**Worked example: longitudinal speed of sound, Poisson's ratio and mean nearest-neighbour distance for crystals of space group R3m**

This exercise uses calculated data for 12 crystals of space group R3m. The table gives longitudinal speed of sound, Poisson's ratio and mean nearest-neighbour distance, obtained with PET-OMat-S in UPET.

| crystal | longitudinal speed of sound (km/s) | Poisson's ratio | mean nearest-neighbour distance (Å) |
|---|---|---|---|
| BaHfPCl | 3.268 | 0.295 | 2.7684 |
| TaAlW5Mo | 4.847 | 0.337 | 2.7228 |
| Ti2Al2Cu | 5.408 | 0.389 | 2.7172 |
| Cd4Te2SeS | 3.351 | 0.339 | 2.7044 |
| CoRu3Mo3 | 5.841 | 0.334 | 2.6888 |
| Al5Sb4P | 4.894 | 0.266 | 2.5971 |
| TaNb3Co8 | 5.921 | 0.269 | 2.5057 |
| Zn4CdSe3S2 | 4.356 | 0.304 | 2.4298 |
| V2NiPtSi2 | 5.548 | 0.340 | 2.3842 |
| Co2NiRuSi8 | 6.420 | 0.359 | 2.3242 |
| Si8PbC | 5.460 | 0.342 | 2.2589 |
| AlB3As2P2 | 7.099 | 0.249 | 2.0618 |

There is a general trend between the mean nearest-neighbour distance and the longitudinal speed of sound. It is not strict, but a larger mean nearest-neighbour distance mostly means a lower longitudinal speed of sound. Ti2Al2Cu and Zn4CdSe3S2 run against this tendency. Although Ti2Al2Cu has the larger mean nearest-neighbour distance (2.7172 Å, compared with 2.4298 Å for Zn4CdSe3S2), its longitudinal speed of sound of 5.408 km/s is higher than the 4.356 km/s of Zn4CdSe3S2.